Fermi velocity and minimum optical phonon frequency of crystals that contain tantalum

This table holds the calculated Fermi velocity and minimum optical phonon frequency of 6 crystals that contain tantalum. The calculations were done in GPAW at the PBEsol level. The mean atomic mass in the table is not a calculated result. It follows directly from the formula.

| crystal | mean atomic mass (u) | mean Fermi velocity (×10⁵ m/s) | min. optical phonon at Γ (cm⁻¹) |
|---|---|---|---|
| TaSn (P6_3/mmc) | 150 | 2.98 | -53.93 |
| Ta2CuW (P4/mmm) | 152 | 3.17 | 102.03 |
| Ta2HgMo (Heusler) | 165 | 2.81 | 117.40 |
| TaPd (P4/mmm) | 144 | 5.16 | 130.59 |
| TiTaSi (half-Heusler) | 86 | 3.17 | 141.84 |
| TaNbMo2 (Pmmm) | 116 | 6.87 | 156.27 |

Crystals with a higher minimum optical phonon frequency mostly have a higher Fermi velocity as well. An exception: Ta2HgMo has a minimum optical phonon frequency of 117.40 cm⁻¹ and TaSn one of -53.93 cm⁻¹, so the minimum optical phonon frequency of Ta2HgMo is higher. Even so, the Fermi velocity of Ta2HgMo (2.81 ×10⁵ m/s) is lower than that of TaSn (2.98 ×10⁵ m/s). The Fermi velocity is highest for TaNbMo2 (6.87 ×10⁵ m/s) and lowest for Ta2HgMo (2.81 ×10⁵ m/s). Look for negative entries among the phonon frequencies. Each one marks an imaginary frequency, which means the structure would not stay in this form.